We calculated the density and volume per atom of 11 crystals that contain zinc with PBEsol. The runs were done in VASP. The table below collects the results. Unlike the other columns, the mean atomic mass comes from the formula.

```
crystal,density (g/cm³),volume per atom (Å³),mean atomic mass (u)
ZnCdSi4O10 (Amm2),4.64,10.075,28.1
ZnAl4CdO8 (Cm),4.78,10.256,29.6
HfZnAl2N4 (Pm),6.20,11.842,44.2
Zn2Cd3O5 (I4/mmm),7.66,11.874,54.8
HfZn3 (P6_3/mmc),10.12,15.368,93.7
Ca2ZnCl2O2 (I4/mmm),3.67,16.053,35.5
Zn3CdSeS3 (R3m),4.71,21.308,60.5
Zn3CdTe2S2 (Amm2),5.27,24.748,78.5
Eu2ZnCd (P4/mmm),7.69,26.007,120.4
ZnAl2Te2Se2 (C2),4.70,26.882,76.1
ZnPb5Te6 (C2/m),8.19,31.560,155.6
```

In most cases, the crystals with a higher mean atomic mass also have a larger volume per atom. An exception appears for Zn2Cd3O5 and Ca2ZnCl2O2. Their mean atomic masses are 54.8 u and 35.5 u, so the mean atomic mass of Zn2Cd3O5 is higher. Their volumes per atom are 11.874 Å³ and 16.053 Å³, so the volume per atom of Zn2Cd3O5 is smaller.